The table lists the density and formation energy of 9 crystals that contain indium, calculated with WC in SIESTA.

<table>
<tr><th>crystal</th><th>density (g/cm³)</th><th>formation energy (eV/atom)</th></tr>
<tr><td>InCuAg2 (P3m1)</td><td>9.508</td><td>0.129</td></tr>
<tr><td>InAu4Bi (R3)</td><td>15.154</td><td>−0.044</td></tr>
<tr><td>MnInNi2 (Heusler)</td><td>8.962</td><td>−0.064</td></tr>
<tr><td>In5Sb2As3 (Imm2)</td><td>5.582</td><td>−0.137</td></tr>
<tr><td>GaInAsN (R3m)</td><td>5.882</td><td>−0.176</td></tr>
<tr><td>Al2GaInTe3Se (Immm)</td><td>5.790</td><td>−0.316</td></tr>
<tr><td>SrIn3 (Cu3Au type)</td><td>6.534</td><td>−0.376</td></tr>
<tr><td>CuInS2 (I-42d)</td><td>4.755</td><td>−0.504</td></tr>
<tr><td>Al5InN6 (Cm)</td><td>4.075</td><td>−1.381</td></tr>
</table>

A higher density tends to go with a higher formation energy. Compare SrIn3 with In5Sb2As3: SrIn3 has the higher density (6.534 g/cm³ versus 5.582 g/cm³) but the lower formation energy (−0.376 eV/atom versus −0.137 eV/atom). Of all entries, InAu4Bi reaches the highest density (15.154 g/cm³), while Al5InN6 stays at the lowest (4.075 g/cm³).